## Ionisation energy, surface energy, electron affinity and mean nearest-neighbour distance of films with (001) faces

In this exercise we look at 13 films with (001) faces. For each one, the ionisation energy, surface energy, electron affinity and mean nearest-neighbour distance were calculated with r2SCAN, using the unnamed plane-wave code.

| crystal | crystal structure | film | ionisation energy (eV) | surface energy (J/m²) | electron affinity (eV) | mean nearest-neighbour distance (Å) |
|---|---|---|---|---|---|---|
| KAgSiO3(001) | C2/c | 5.0 Å | 4.467 | 0.091 | 1.538 | 1.85 |
| BaO2(001) | I4/mmm | 13.7 Å | 4.592 | 0.344 | 1.810 | 1.88 |
| PbSe(001) | rock salt | 6.2 Å | 4.593 | 0.165 | 2.905 | 2.79 |
| MgNb2S4(001) | Pnnm | 5.0 Å | 4.627 | 1.374 | 4.594 | 2.40 |
| In2MoO6(001) | P4_2/mnm | 19.3 Å | 4.882 | 1.367 | 3.350 | 1.96 |
| SrCoGe2O6(001) | C2/c | 7.9 Å | 4.978 | 0.917 | 3.177 | 1.83 |
| RuP4(001) | P-1 | 11.6 Å | 5.135 | 1.545 | 4.700 | 2.22 |
| GeN2(001) | Pa-3 | 11.7 Å | 5.170 | 1.891 | 3.583 | 1.63 |
| ZrTiO4(001) | P2/c | 7.6 Å | 6.380 | 1.166 | 3.516 | 1.92 |
| LuGaO3(001) | C2/m | 11.9 Å | 6.650 | 1.759 | 4.406 | 1.90 |
| GeO2(001) | rutile | 7.3 Å | 7.323 | 2.431 | 6.049 | 1.82 |
| CuWO4(001) | P2/c | 5.0 Å | 7.671 | 0.768 | 6.539 | 1.79 |
| ScVO4(001) | I4_1/a | 10.6 Å | 8.120 | 0.700 | 5.332 | 1.79 |

As a rule, electron affinity and ionisation energy move together in this table. A larger electron affinity tends to come with a higher ionisation energy, though not in every case. An exception appears with MgNb2S4(001) and ZrTiO4(001). Although MgNb2S4(001) has the larger electron affinity (4.594 eV against 3.516 eV), its ionisation energy of 4.627 eV is lower than the 6.380 eV of ZrTiO4(001). The largest electron affinity in the table belongs to CuWO4(001) (6.539 eV). The smallest belongs to KAgSiO3(001) (1.538 eV).